Computed maximum shift of a host atom, defect formation energy and outward shift of the neighbours of point defects in crystals that contain silicon

Here we have 12 point defects in crystals that contain silicon, and for each of them the maximum shift of a host atom, defect formation energy and outward shift of the neighbours as calculated with MACE-MPA-0+D3(BJ). The calculations were run in MACE.

```
crystal     crystal structure                                                                                defect  max. shift of a host atom (Å)  defect formation energy (eV)  mean outward shift of neighbours (Å)
Si3As2O9               P6_3/m                                                          As vacancy, cell of 27 atoms                           0.28                         7.845                                −0.207
Si5SnC6                  P3m1                                      C-on-Si antisite (site 3 of 5), cell of 48 atoms                           0.21                         4.517                                −0.195
Mg2SiGeO6                  R3                                     Si-on-Mg antisite (site 2 of 2), cell of 40 atoms                           0.24                         4.341                                −0.190
Ti2Pt2SiGe                R3m                     Ti-on-Pt antisite (next to 1 Ge, 3 Si and 4 Ti), cell of 24 atoms                           0.02                         3.561                                −0.008
SiC                    P6_3mc  C vacancy (site 2 of 2), −0.75% biaxial strain in the (0001) plane, cell of 31 atoms                           0.08                         3.208                                −0.065
HfPtSi           half-Heusler                                                          Pt vacancy, cell of 23 atoms                           0.30                         2.878                                −0.150
SiGe5N8                   I-4                                   N vacancy (next to 2 Ge and 1 Si), cell of 27 atoms                           0.16                         2.756                                −0.049
Si5GeN8                    Pm                                     Ge-on-Si antisite (site 2 of 5), cell of 28 atoms                           0.09                         2.433                                 0.077
Cs2SiAs2                 Ibam                                                   As-on-Si antisite, cell of 30 atoms                           0.19                         1.225                                 0.148
Sr4SiIBr3               P-43m                                                          Sr vacancy, cell of 35 atoms                           2.33                         0.867                                 0.852
SiGeSn2O8                 I-4                                     Si-on-Sn antisite (8-fold site), cell of 24 atoms                           0.36                         0.108                                −0.067
TiSi3O8                  Cmmm                                     Ti-on-Si antisite (site 2 of 2), cell of 24 atoms                           0.16                        −0.421                                 0.113
```

As a rule, though not a strict one, the crystals with a larger outward shift of the neighbours are those with a lower defect formation energy. One exception is the Ti-on-Pt antisite in Ti2Pt2SiGe compared with the Si-on-Sn antisite in SiGeSn2O8. Although the outward shift of the neighbours of the Ti-on-Pt antisite in Ti2Pt2SiGe is larger, at −0.008 Å against −0.067 Å, its defect formation energy of 3.561 eV is higher than the 0.108 eV of the Si-on-Sn antisite in SiGeSn2O8. The highest defect formation energy in the table belongs to the As vacancy in Si3As2O9, at 7.845 eV, and the lowest to the Ti-on-Si antisite in TiSi3O8, at −0.421 eV.

We treat the defects as neutral, with energies for atoms exchanged with the pure elements.